The table below lists the work function, mean nearest-neighbour distance, band gap and density of states near the Fermi level of 18 films with (11-20) faces, all calculated with r2SCAN in the unnamed plane-wave code.

| crystal | crystal structure | film | work function (eV) | mean nearest-neighbour distance (Å) | band gap (eV) | DOS within 0.2 eV of the Fermi level (states/eV per atom) |
|---|---|---|---|---|---|---|
| AlBSb2(11-20) | R3m | 6.1 Å | 4.10 | 2.253 | 0.0 | 0.2 |
| SrAlGe(11-20) | – | 11 Å, Al at the surface | 3.74 | 2.759 | 0.0 | 0.4 |
| Co2NiSi6(11-20) | P-3m1 | 5.6 Å | 4.92 | 2.278 | 0.0 | 0.5 |
| HfVN2(11-20) | P-6m2 | 8.8 Å | 3.93 | 2.042 | 0.0 | 0.5 |
| YNbN2(11-20) | P6_3/mmc | 7.9 Å | 3.14 | 2.151 | 0.0 | 0.4 |
| Ti2CoNi2Si4(11-20) | P3m1 | 5.8 Å | 4.42 | 2.290 | 0.0 | 0.5 |
| Hf3N2(11-20) | R-3m | 9.6 Å | 3.18 | 2.168 | 0.0 | 0.4 |
| Nb2CN(11-20) | R-3m | 7.9 Å | 3.57 | 2.102 | 0.0 | 0.4 |
| LiOsO3(11-20) | R-3c | 7.6 Å | 5.24 | 1.856 | 0.0 | 0.4 |
| Hf4BiAsP2(11-20) | P-6m2 | 5.6 Å | 4.07 | 2.538 | 0.0 | 0.3 |
| NaMoO2(11-20) | R-3m | 4.2 Å | 2.25 | 2.107 | 0.0 | 0.5 |
| ZrHfC2(11-20) | P-6m2 | 6.7 Å | 3.60 | 2.094 | 0.0 | 0.5 |
| Zr3NbC2N2(11-20) | R-3m | 4.8 Å | 3.06 | 2.198 | 0.0 | 0.4 |
| ThPb(11-20) | R-3m | 7.0 Å | 3.17 | 3.309 | 0.0 | 0.9 |
| Ti3Al2Mo(11-20) | P-3m1 | 8.9 Å | 4.61 | 2.674 | 0.0 | 0.9 |
| MoB2(11-20) | P6/mmm | 6.0 Å | 5.33 | 1.930 | 0.0 | 0.5 |
| CuBi(11-20) | NiAs type | 8.8 Å | 4.22 | 2.631 | 0.0 | 0.3 |
| BaSi2(11-20) | CdI2 type | 10.2 Å | 2.97 | 2.736 | 0.0 | 0.3 |

Next, look at work function against mean nearest-neighbour distance. Here the values do not follow any clear pattern. The largest mean nearest-neighbour distance belongs to ThPb(11-20), at 3.309 Å. At the other end sits LiOsO3(11-20), whose mean nearest-neighbour distance of 1.856 Å is the smallest in the table. Look at Hf3N2(11-20) next to ThPb(11-20). Both have about the same work function (3.18 eV against 3.17 eV), but the mean nearest-neighbour distance is 2.168 Å for Hf3N2(11-20) and 3.309 Å for ThPb(11-20).